### Crystals that contain magnesium: mean nearest-neighbour distance and band gap

The workflow computed mean nearest-neighbour distance and band gap for 11 crystals that contain magnesium. It used PBE as the method and SIESTA 5.4.2 as the program. The results are collected in the following table. The mean atomic mass is not a calculated result. It follows directly from the chemical formula.

| crystal | structure | mean nearest-neighbour distance (Å) | mean atomic mass (u) | band gap (eV) |
|---|---|---|---|---|
| LiMgSb | half-Heusler | 2.7846 | 51.00 | 0.0 |
| MgSnTe2 | R-3m | 3.0787 | 99.55 | 0.0 |
| Sr3MgO4 | Pm-3m | 2.5292 | 43.90 | 1.9 |
| MgZn2In2O6 | R3m | 2.0304 | 43.70 | 0.9 |
| La2MgZn | P4/mmm | 3.3406 | 91.88 | 0.0 |
| LuMg | CsCl type | 3.2188 | 99.64 | 0.0 |
| Mg3Cd2O5 | R-3m | 2.2027 | 37.77 | 1.6 |
| Mg3Zn5O8 | P3m1 | 1.9998 | 32.99 | 1.3 |
| Mg3SiGe2N6 | P31m | 1.8463 | 27.53 | 0.2 |
| Mg4Te2SeS | R3m | 2.6302 | 57.93 | 1.7 |
| MgZnSiO4 | C2/m | 1.7965 | 25.97 | 3.2 |

The mean atomic mass and the mean nearest-neighbour distance mostly rise together. Where the mean atomic mass is higher, the mean nearest-neighbour distance is usually larger too. Compare MgSnTe2 with La2MgZn. The mean atomic mass is 99.55 u for MgSnTe2 and 91.88 u for La2MgZn, so it is higher for MgSnTe2. The mean nearest-neighbour distance is 3.0787 Å for MgSnTe2 and 3.3406 Å for La2MgZn, which is smaller for MgSnTe2. The largest mean nearest-neighbour distance in the table is that of La2MgZn, 3.3406 Å. The smallest is that of MgZnSiO4, 1.7965 Å. Calculations with PBE usually underestimate band gaps compared with measurements. Whether each crystal can be made is not determined by calculations of this kind. Some are known only on paper.